Calculations with PBEsol, performed in Quantum ESPRESSO, provide the distance to the site's neighbours, maximum gap near the Fermi level and change in volume per atom of the 9 chlorine-doped crystals tabulated below.

```
crystal   crystal structure                                                             defect  mean distance to neighbours (Å)  max. gap near the Fermi level (eV)  change in volume (%)
CdSe               wurtzite                                         Cl-doped, cell of 36 atoms                            2.805                               0.474                 1.163
Cd2SeS                P-4m2  Cl-doped, +3% biaxial strain in the (001) plane, cell of 32 atoms                            2.805                               0.553                 1.629
MnO                    R-3m                                         Cl-doped, cell of 28 atoms                            2.489                               0.894                 3.336
CdS                wurtzite                                         Cl-doped, cell of 36 atoms                            2.764                               1.002                 1.706
Cs3CuO             P6_3/mmc                                         Cl-doped, cell of 30 atoms                            3.260                               1.656                 5.427
MgZnO2                 R-3m                                         Cl-doped, cell of 28 atoms                            2.419                               2.320                 7.205
BaGeP2O8               C2/m                                         Cl-doped, cell of 36 atoms                            2.620                               2.373                 3.447
Mg2ZnO3                Immm                                         Cl-doped, cell of 30 atoms                            2.399                               2.562                 6.838
LiF                wurtzite                                         Cl-doped, cell of 36 atoms                            2.254                               6.541                 4.264
```

In general, the change in volume per atom is larger where the maximum gap near the Fermi level is larger. A counterexample is provided by Cl-doped LiF and Cl-doped MgZnO2. The former has the larger maximum gap near the Fermi level, 6.541 eV as opposed to 2.320 eV, but the smaller change in volume per atom, 4.264 % as opposed to 7.205 %. A comparison of group means shows that the 3 crystals that contain cadmium average 1.499 % in change in volume per atom, and the others 5.086 %.